Overview of density and mean nearest-neighbour distance for crystals that contain titanium

Below are 6 crystals that contain titanium with their density and mean nearest-neighbour distance, as calculated in the unnamed code with PBEsol+D3(BJ)-ATM. The mean atomic mass in the table comes straight from the formula, not from the calculations.

| crystal | structure | density (g/cm³) | mean nearest-neighbour distance (Å) | mean atomic mass (u) |
|---|---|---|---|---|
| TiCu | P4/nmm | 6.9 | 2.534 | 55.71 |
| BaTiO3 | Amm2 | 6.3 | 2.074 | 46.64 |
| ZrTiO4 | I-4m2 | 4.5 | 1.971 | 33.85 |
| TiReS4 | P-6m2 | 6.0 | 2.383 | 60.39 |
| TiTe2 | CdI2 type | 7.1 | 2.716 | 101.02 |
| TiPtSe3S | P3m1 | 7.4 | 2.472 | 85.32 |

TiTe2 comes out with the largest mean nearest-neighbour distance, at 2.716 Å, while ZrTiO4 has the smallest mean nearest-neighbour distance, at 1.971 Å. On the whole, the mean atomic mass and the mean nearest-neighbour distance go up together: a higher mean atomic mass tends to come with a larger mean nearest-neighbour distance. The trend breaks for TiReS4 and TiCu. TiReS4 has a mean atomic mass of 60.39 u and TiCu one of 55.71 u, yet the mean nearest-neighbour distance is 2.383 Å for TiReS4 and 2.534 Å for TiCu, so smaller for TiReS4.